Computed band gap and effective electron mass for a set of crystals that contain nitrogen

Table 1 gives calculated values of band gap and effective electron mass for 6 crystals that contain nitrogen. The calculations used RPBE and were run in Quantum ESPRESSO. Before these calculations, all structures had been relaxed with PBEsol. The column of mean atomic masses is derived from the formulas, not from the calculations.

| crystal | structure | mean atomic mass (u) | band gap (eV) | electron mass (mₑ) |
|---|---|---|---|---|
| Si2PbN4 | P2_1/m | 46 | 1.011 | 0.4 |
| Y2ScInN4 | C2/m | 49 | 1.014 | 0.4 |
| Hf2SN2 | P6_3/mmc | 83 | 1.038 | 0.4 |
| Sn2CN4 | Aea2 | 44 | 1.922 | 0.6 |
| ScAlInN3 | Cm | 38 | 2.122 | 0.3 |
| Si3Ge3N8 | R3 | 30 | 3.212 | 0.4 |

At 3.212 eV, the band gap of Si3Ge3N8 is the largest in the set. At 1.011 eV, that of Si2PbN4 is the smallest. In most cases, a higher mean atomic mass goes with a smaller band gap. Hf2SN2 runs against this tendency when compared with Si2PbN4. Its mean atomic mass is higher, with 83 u as opposed to 46 u. Its band gap, however, is larger, with 1.038 eV as opposed to 1.011 eV.